For 6 crystals that contain oxygen, we calculated the band gap and effective hole mass using LDA as implemented in SIESTA, and the results are collected here. All structures had been relaxed with PBE before these calculations. Mean atomic masses are taken from the chemical formulas rather than from the calculations.

```json
[
  {"crystal": "Na2TaNbO6", "structure": "C2", "mean atomic mass (u)": 42, "band gap (eV)": 3.739, "hole mass (mₑ)": 2.4},
  {"crystal": "Cs2Al2SO3", "structure": "R-3m", "mean atomic mass (u)": 50, "band gap (eV)": 3.218, "hole mass (mₑ)": 1.8},
  {"crystal": "Li7AuO4", "structure": "R-3m", "mean atomic mass (u)": 26, "band gap (eV)": 2.495, "hole mass (mₑ)": 2.1},
  {"crystal": "ZrTiSi2O8", "structure": "I-4m2", "mean atomic mass (u)": 27, "band gap (eV)": 2.373, "hole mass (mₑ)": 2.1},
  {"crystal": "HfPbO3", "structure": "P4/mbm", "mean atomic mass (u)": 87, "band gap (eV)": 2.133, "hole mass (mₑ)": 1.0},
  {"crystal": "ZrTiGe2O6", "structure": "P4/mmm", "mean atomic mass (u)": 38, "band gap (eV)": 0.935, "hole mass (mₑ)": 1.5}
]
```

The effective hole mass and the band gap broadly rise together: where the effective hole mass is larger, the band gap is mostly larger. An exception appears for ZrTiSi2O8 and Cs2Al2SO3, where ZrTiSi2O8 has the larger effective hole mass (2.1 mₑ against 1.8 mₑ) but a smaller band gap (2.373 eV against 3.218 eV). In this set, the band gap spans 0.935 eV (ZrTiGe2O6) to 3.739 eV (Na2TaNbO6). Whether each of these crystals can actually be made is not settled by such calculations, and some are known only on paper.